**Calculated surface energy and net spin moment per atom of films that contain aluminium**

The table lists the surface energy and net spin moment per atom of 11 films that contain aluminium, calculated with PBEsol in the unnamed plane-wave code.

| crystal | crystal structure | film | surface energy (J/m²) | net moment per atom (μB) |
|---|---|---|---|---|
| YMnAl(100) | P4/nmm | 10.5 Å | 1.5 | 0.8 |
| TiAlAg2(110) | P4/mmm | 8.4 Å | 1.4 | 0.3 |
| VAlCo2(110) | Heusler | 8.0 Å | 2.4 | 0.0 |
| AlCo2Cu(001) | C2/c | 6.2 Å | 1.8 | 0.6 |
| Li2VAlO4(100) | Pmmn | 4.0 Å | 0.7 | 0.2 |
| AlFe3(111) | Cu3Au type | 10.4 Å | 2.4 | 1.6 |
| AlCo(001) | C2/m | 7.8 Å | 2.2 | 0.2 |
| AlGaFe3(10-11) | R-3m | 12.5 Å | 2.1 | 1.1 |
| Al5FeCu4(010) | C2/m | 8.0 Å | 1.6 | 0.2 |
| Al6CoNiRu4(010) | Cmmm | 12.4 Å | 2.5 | 0.0 |
| AlFe(110) | CsCl type | 6.2 Å | 2.4 | 0.8 |

If the table is divided, the 4 crystals that contain iron give a mean net spin moment per atom of 0.9 μB, and the others give 0.3 μB. A clear connection between the surface energy and the net spin moment per atom is not apparent in these data.